UPET 0.3.1 was used with PET-OMat-S to calculate the density, formation energy and volume per atom of 14 crystals of space group P-62m. The table gives the results. The mean atomic mass was worked out from the formula. The calculations did not produce it.

\begin{tabular}{lrrrr}
\hline
crystal & mean atomic mass (u) & density (g/cm³) & formation energy (eV/atom) & volume per atom (Å³) \\
\hline
HfReSi & 130.9 & 13.7 & -0.778 & 15.89 \\
Cu2PdRh3 & 90.4 & 10.9 & 0.087 & 13.73 \\
TaNb2N3 & 68.1 & 10.4 & -1.088 & 10.87 \\
LaPdSn & 121.3 & 8.3 & -0.943 & 24.34 \\
ZrHfAl2Fe2 & 72.6 & 7.7 & -0.382 & 15.59 \\
ScRuGe & 72.9 & 7.4 & -0.758 & 16.39 \\
VPdSi & 61.8 & 7.2 & -0.480 & 14.31 \\
MnNiP & 48.2 & 7.1 & -0.575 & 11.32 \\
Zr6NiGe2 & 83.5 & 7.0 & -0.589 & 19.74 \\
CeMgPd & 90.3 & 6.5 & -0.553 & 22.98 \\
VN & 32.5 & 5.8 & -1.008 & 9.37 \\
YAlNi & 58.2 & 5.3 & -0.614 & 18.16 \\
CaMgCuS3 & 37.4 & 3.0 & -1.040 & 20.98 \\
KS & 35.6 & 1.9 & -0.953 & 31.48 \\
\hline
\end{tabular}

Crystals with a higher mean atomic mass mostly have a higher density as well. CeMgPd and TaNb2N3 break the tendency. With 90.3 u, the mean atomic mass of CeMgPd is higher than the 68.1 u of TaNb2N3. Its density, 6.5 g/cm³, is lower than the 10.4 g/cm³ of TaNb2N3. CeMgPd is less dense than TaNb2N3 despite its heavier atoms. The explanation lies in the room they take. Each atom of CeMgPd occupies 22.98 Å³. Each atom of TaNb2N3 occupies 10.87 Å³. Since density is mass per atom over volume per atom, this settles it. For HfReSi, the density is 13.7 g/cm³. No other crystal here reaches that. At the other end stands KS, with 1.9 g/cm³.